Crystals of space group I4mm that contain nitrogen and their minimum optical phonon frequency, lattice parameter a and elastic constant C33

Below are minimum optical phonon frequency, lattice parameter a and elastic constant C33 of 6 crystals of space group I4mm that contain nitrogen, calculated with PET-MAD-S 1.6 using UPET.

```
crystal,min. optical phonon at Γ (cm⁻¹),a (Å),C33 (GPa)
ScInBiN3,86.4,3.363,103
Zr3Hf4C3N4,64.9,3.257,492
Zr4Hf3C2N5,61.7,3.255,481
Hf2TiC2N,115.8,3.191,487
ZrHfNbN3,94.9,3.183,439
ZrHf2Nb2N5,52.8,3.166,473
```

The minimum optical phonon frequency is highest for Hf2TiC2N and lowest for ZrHf2Nb2N5, at 115.8 cm⁻¹ and 52.8 cm⁻¹ respectively. Sorting the table by minimum optical phonon frequency leaves the lattice parameter a without any clear pattern.